The table lists densities for 19 crystals of two elements, calculated at the r2SCAN level with the unnamed code. The column of mean atomic mass follows directly from each formula.

| crystal | mean atomic mass (u) | density (g/cm³) |
|---|---|---|
| Ag2Te (P2_1/c) | 114.4 | 8.242 |
| Cd2Cu (antifluorite) | 96.1 | 7.988 |
| HgTe (P6_422) | 164.1 | 8.581 |
| NbAu2 (I4/mmm) | 162.3 | 15.434 |
| CaPb2 (Pnma) | 151.5 | 8.131 |
| Cr2N (P-31m) | 39.3 | 6.899 |
| Ta2N (P-31m) | 125.3 | 15.666 |
| Ti2N (CdI2 type) | 36.6 | 4.921 |
| Ga3W2 (P4/m) | 115.4 | 12.626 |
| Ni3Te2 (P2_1/m) | 86.3 | 8.266 |
| In2Pt (antifluorite) | 141.6 | 10.741 |
| Os3Ge (P6_3/mmc) | 160.8 | 18.812 |
| InBi (R-3m) | 161.9 | 9.108 |
| NbS (NiAs type) | 62.5 | 6.646 |
| In9Pb (C2) | 124.1 | 7.637 |
| SnTe (R3m) | 123.2 | 6.225 |
| V2C (CdI2 type) | 38.0 | 5.861 |
| InCd (Fd-3m) | 113.6 | 7.664 |
| In4Cu (I4/mmm) | 104.6 | 7.734 |

Extremes of density: Os3Ge at 18.812 g/cm³ and Ti2N at 4.921 g/cm³. A higher mean atomic mass tends to go with a higher density.

The trend does not hold for In9Pb and Ni3Te2: with a higher mean atomic mass (124.1 u against 86.3 u), In9Pb has a lower density (7.637 g/cm³ against 8.266 g/cm³). In9Pb is less dense than Ni3Te2 despite its heavier atoms, because they take up more room (26.97 Å³ against 17.33 Å³ per atom). The mean atomic mass barely separates HgTe (164.1 u) from NbAu2 (162.3 u), whereas the density does: 8.581 g/cm³ against 15.434 g/cm³.